## Net spin moments per atom of crystals of four elements

Listed here are 9 crystals of four elements together with their net spin moments per atom. The values were computed with optB86b-vdW in VASP. Before these calculations, the structures were relaxed with PBEsol, which is not the method used here. The mean atomic mass requires no calculation of the kind described here. It is fixed by the formula.

```
crystal    structure  mean atomic mass (u)  net moment per atom (μB)
MnCdPI            Cm                    81                     0.000
VMnAsP          P3m1                    53                     0.396
Sr2RuSnO6       I4/m                    49                     0.200
Sr2ZrRuO6       I4/m                    46                     0.200
HfNb2VO8        Cmmm                    45                     0.227
CaCoNiP2       I-4m2                    44                     0.138
SrCaRu2O6      I-42m                    43                     0.321
HfTi2VO8        Cmm2                    38                     0.083
ScTiAl2O6         R3                    24                     0.100
```

The net spin moment per atom ranges from 0.000 μB for MnCdPI to 0.396 μB for VMnAsP. In this table the net spin moment per atom and the mean atomic mass show no clear relation.